### Computed density, maximum zone-centre phonon frequency without LO shift, shear modulus and elastic constant C13, crystals that contain cobalt

For 10 crystals that contain cobalt, the table gives the density, maximum zone-centre phonon frequency without LO shift, shear modulus and elastic constant C13 as calculated with PET-OMat-S in UPET.

```
crystal            density (g/cm³)  max. phonon at Γ, no LO shift (cm⁻¹)  shear modulus (GPa)  C13 (GPa)
CoNiPCl (P3m1)                4.89                                423.04                   17      55.85
Ti2AlCo (P4/mmm)              5.12                                292.23                   40     118.46
Mn3CoSi4 (R3)                 6.13                                458.76                  125      78.89
TiAlCoNi (P4mm)               6.27                                363.05                   58     143.14
Ti5Co11 (P4mm)                7.71                                314.32                   67     149.39
Mn2CoPdSb2 (R3m)              7.89                                230.99                   39      78.24
CoNi2Pd (P4/mmm)              9.78                                268.45                   83     152.41
Co3Ni2Pd2 (I4mm)              9.87                                254.66                   79     151.30
TaNbGaCo3 (P-6m2)            10.84                                361.48                   85     136.12
Ta2CoRu (P4/mmm)             14.18                                161.69                   44     215.36
```

At the top of the range for elastic constant C13 stands Ta2CoRu with 215.36 GPa. At the bottom stands CoNiPCl with 55.85 GPa. As a rule, where the elastic constant C13 is higher, the density is higher too. Compare Ti2AlCo with Mn2CoPdSb2: Ti2AlCo has the higher elastic constant C13, 118.46 GPa against 78.24 GPa, while its density of 5.12 g/cm³ is lower than the 7.89 g/cm³ of Mn2CoPdSb2. A further case is Ti5Co11, which has a higher elastic constant C13 than TaNbGaCo3 (149.39 GPa and 136.12 GPa) but a density that is lower than the one for TaNbGaCo3 (7.71 g/cm³ versus 10.84 g/cm³).

Calculations of this kind do not show whether all of these crystals can be made, and some of them exist only on paper.